Computed values of the gap between filled and empty levels and maximum atomic spin moment are given for 7 nitrogen-doped crystals that contain oxygen. We used r2SCAN+D3(BJ) within the unnamed code. All structures had been relaxed with r2SCAN before these calculations.

```
crystal     crystal structure                     defect  gap between filled and empty levels (eV)  max. spin moment of an atom (μB)
LiNbO3                    R3c  N-doped, cell of 40 atoms                                      1.14                             0.634
CaSeO4                 I4_1/a  N-doped, cell of 24 atoms                                      1.78                             0.567
Ta2O5                    Cmmm  N-doped, cell of 28 atoms                                      1.69                             0.588
CsBe2BO3F2                R32  N-doped, cell of 36 atoms                                      2.37                             0.425
ZnSiO3                   Imm2  N-doped, cell of 50 atoms                                      1.57                             0.554
Li2GeO3                Cmc2_1  N-doped, cell of 36 atoms                                      1.49                             0.578
VS2O8                      R3  N-doped, cell of 33 atoms                                      0.68                             0.829
```

We observe an inverse trend between the maximum atomic spin moment and the gap between filled and empty levels. Exceptions may occur. N-doped CaSeO4 and N-doped ZnSiO3 form an exception. N-doped CaSeO4 leads in maximum atomic spin moment, with 0.567 μB against 0.554 μB. Its gap between filled and empty levels is larger nonetheless, with 1.78 eV against 1.57 eV. The maximum atomic spin moment reaches its maximum of 0.829 μB for N-doped VS2O8. Its minimum, 0.425 μB, belongs to N-doped CsBe2BO3F2.